Calculated transverse speed of sound, elastic constant C11 and elastic constant C12 of crystals that contain oxygen

The transverse speed of sound, elastic constant C11 and elastic constant C12 given here for 12 crystals that contain oxygen are results of PET-MAD-S 1.6 calculations run in UPET.

| crystal | structure | transverse speed of sound (km/s) | C11 (GPa) | C12 (GPa) |
|---|---|---|---|---|
| ReMoO6 | P4mm | 3.84 | 338.9 | 207 |
| SiO2 | P4_2/mnm | 7.20 | 425.7 | 176 |
| Zn4TeO7 | F-43m | 2.52 | 159.5 | 130 |
| Nb2PbO6 | P-31m | 2.59 | 230.5 | 127 |
| CaMoO3 | cubic perovskite | 3.45 | 344.7 | 113 |
| CdO | rock salt | 2.59 | 221.6 | 112 |
| Mg4Sb2O9 | P-3c1 | 4.32 | 287.9 | 105 |
| Mg4Bi2O9 | P-3c1 | 3.50 | 258.3 | 100 |
| Mg2VBO6 | R3 | 4.56 | 299.4 | 92 |
| NaLiTa2O4 | P-3m1 | 3.38 | 379.2 | 85 |
| KTaO3 | cubic perovskite | 4.11 | 394.4 | 75 |
| LaO | rock salt | 2.89 | 233.8 | 53 |

SiO2 has the highest transverse speed of sound in the set, 7.20 km/s, while Zn4TeO7 has the lowest transverse speed of sound, 2.52 km/s. A higher transverse speed of sound mostly goes with a higher elastic constant C11 in this table. Compared with NaLiTa2O4, Mg4Sb2O9 goes against the tendency. Its transverse speed of sound is higher (4.32 km/s against 3.38 km/s), but its elastic constant C11 is lower (287.9 GPa against 379.2 GPa).